Calculations with PBE in CP2K supplied the bulk modulus and formation energy shown here for 6 crystals that contain niobium.

| crystal | structure | bulk modulus (GPa) | formation energy (eV/atom) |
|---|---|---|---|
| NbAlMo2 | Heusler | 193.69 | -0.04 |
| NbNiMo2 | Heusler | 210.68 | 0.22 |
| NbCu3S4 | P-43m | 39.76 | -0.63 |
| Li3NbTe3S | R3m | 9.74 | -0.86 |
| NbMo2 | I4/mmm | 230.04 | -0.11 |
| Li3NbS4 | P-43m | 10.21 | -1.15 |

Values of bulk modulus range from 9.74 GPa for Li3NbTe3S up to 230.04 GPa for NbMo2. Sorting by bulk modulus shows a tendency: the higher the bulk modulus, the higher the formation energy, with some departures. Consider NbMo2 and NbAlMo2. Although the bulk modulus of NbMo2 is higher (230.04 GPa against 193.69 GPa), its formation energy is lower: -0.11 eV/atom against -0.04 eV/atom. Mean bulk modulus: 19.90 GPa for the 3 crystals that contain sulfur, 211.47 GPa for the others.